The change in volume per atom and distance to the site's neighbours shown here were obtained from CHGNet 0.3.0 calculations in the chgnet package for 9 point defects in crystals that contain manganese.

| crystal | crystal structure | defect | change in volume (%) | mean distance to neighbours (Å) |
|---|---|---|---|---|
| Mn2PtRuP2 | Pmn2_1 | 25% Co | -0.972 | 2.19 |
| MnNi | CsCl type | 6.25% Pt | 1.589 | 2.60 |
| V2Mn2O7 | C2/m | Fe-doped, cell of 33 atoms | -0.620 | 2.15 |
| MnGa2S4 | I-4 | 10% Zn | 0.431 | 2.36 |
| MnNiTeSe | P3m1 | 11.1% P | -2.695 | 2.28 |
| MnZn2NiTe4 | Pmm2 | 25% P, +2% biaxial strain in the (001) plane | -10.311 | 2.38 |
| Na4Li2MnCl8 | I4/mmm | Se-doped, cell of 30 atoms | 2.550 | 2.86 |
| MnCd3S4 | I-42m | In-doped, cell of 32 atoms | 0.207 | 2.55 |
| TaMnAlRu | F-43m | 12.5% Cu | 0.308 | 2.67 |

At the top end, the change in volume per atom of Se-doped Na4Li2MnCl8 was 2.550 %. At the bottom end was MnZn2NiTe4 with 25% P, with a change in volume per atom of -10.311 %. When the crystals were compared, those with a larger distance to the site's neighbours mostly also had a larger change in volume per atom.

This did not hold for MnZn2NiTe4 with 25% P and Fe-doped V2Mn2O7. The distance to the site's neighbours of MnZn2NiTe4 with 25% P was larger, 2.38 Å against 2.15 Å, yet its change in volume per atom was smaller, -10.311 % against -0.620 %. In-doped MnCd3S4 and MnGa2S4 with 10% Zn likewise went against the tendency. In our results In-doped MnCd3S4 showed the larger distance to the site's neighbours (2.55 Å versus 2.36 Å) together with a smaller change in volume per atom (0.207 % versus 0.431 %). The mean change in volume per atom was -3.806 % for the 3 crystals that contain nickel and 0.317 % for the remaining ones. Although the distance to the site's neighbours of MnGa2S4 with 10% Zn (2.36 Å) was very close to that of MnZn2NiTe4 with 25% P (2.38 Å), the change in volume per atom was clearly different: 0.431 % for MnGa2S4 with 10% Zn and -10.311 % for MnZn2NiTe4 with 25% P.